**Results for crystals that contain rubidium: bulk modulus and Poisson's ratio**

The table below lists the bulk modulus and Poisson's ratio of 12 crystals that contain rubidium, all of which I calculated with PBEsol in GPAW.

```
crystal             bulk modulus (GPa)  Poisson's ratio
RbSn2AsBr2 (P-6m2)                31.1             0.32
RbLuTe2 (R-3m)                    31.1             0.25
CsRbCd2Br6 (Fm-3m)                29.8             0.31
RbBiTe2 (R-3m)                    27.7             0.27
Rb2Ca2BrCl5 (Cmmm)                25.6             0.30
RbLiSe (P4/nmm)                   23.9             0.25
Rb2ZnNiCl6 (P-3m1)                19.1             0.36
RbNaS3 (Cmc2_1)                   18.1             0.27
RbKS3 (Cmc2_1)                    17.9             0.26
CsRbMnF6 (F-43m)                  16.5             0.31
CsRbZn2Br6 (P-6m2)                16.1             0.37
Rb2WCl6 (Fm-3m)                   15.8             0.28
```

Averaged over the 3 crystals that contain caesium, the Poisson's ratio is 0.33. For the remaining crystals the average is 0.28. I could not find any clear relation between the Poisson's ratio and the bulk modulus in this table.